### Fermi velocity and lattice parameter a for a set of crystals of space group P4mm that contain tellurium

For 8 crystals of space group P4mm that contain tellurium, Fermi velocity and lattice parameter a were calculated with rev-vdW-DF2 using VASP 6.6.1. The results are given below.

```
crystal	mean Fermi velocity (×10⁵ m/s)	a (Å)
CdSnTe2	4.610	5.611
ZnSnTe2	5.909	5.456
GeSnTe2	5.144	5.316
Sn2TeSe	6.067	4.254
Cu2TeS	4.274	3.719
Mn2TeSe	2.655	3.629
Fe2TeSe	2.643	3.564
Cr2TeSe	2.224	3.552
```

The data show a tendency for lattice parameter a to increase with Fermi velocity: entries with a higher Fermi velocity mostly have a larger lattice parameter a. The tendency does not hold for Sn2TeSe compared with CdSnTe2. With Fermi velocity values of 6.067 ×10⁵ m/s and 4.610 ×10⁵ m/s, their lattice parameters a are 4.254 Å and 5.611 Å, so the lattice parameter a of Sn2TeSe is smaller. The 4 crystals that contain tin have a mean lattice parameter a of 5.159 Å. For the others the mean is 3.616 Å.